### Overview of effective hole masses in crystals of space group P4mm

The table lists the effective hole masses of 10 crystals of space group P4mm, calculated with PBEsol in GPAW. Before the present calculations, each structure was relaxed with PBE. The mean atomic mass is computed from the formula and is not an output of the calculations.

| crystal | hole mass (mₑ) | mean atomic mass (u) |
|---|---|---|
| HfTiPb2O6 | 0.528 | 73.68 |
| ZrTiPb2O6 | 0.550 | 64.95 |
| Ti2SnPbO6 | 0.567 | 51.76 |
| SrTi2PbO6 | 0.511 | 48.65 |
| ZrTiSn2O6 | 0.523 | 47.25 |
| CaTi2PbO6 | 0.519 | 43.90 |
| BaSrTi2O6 | 1.272 | 41.67 |
| YSc2GaN4 | 0.353 | 38.07 |
| Mg2TiSnO6 | 4.164 | 31.12 |
| ScAl2GaN4 | 0.307 | 28.08 |

Sorting by effective hole mass does not produce any recognizable order in the mean atomic mass. Averaged over the 3 crystals that contain tin, the effective hole mass is 1.751 mₑ. For the rest of the table the mean is 0.577 mₑ.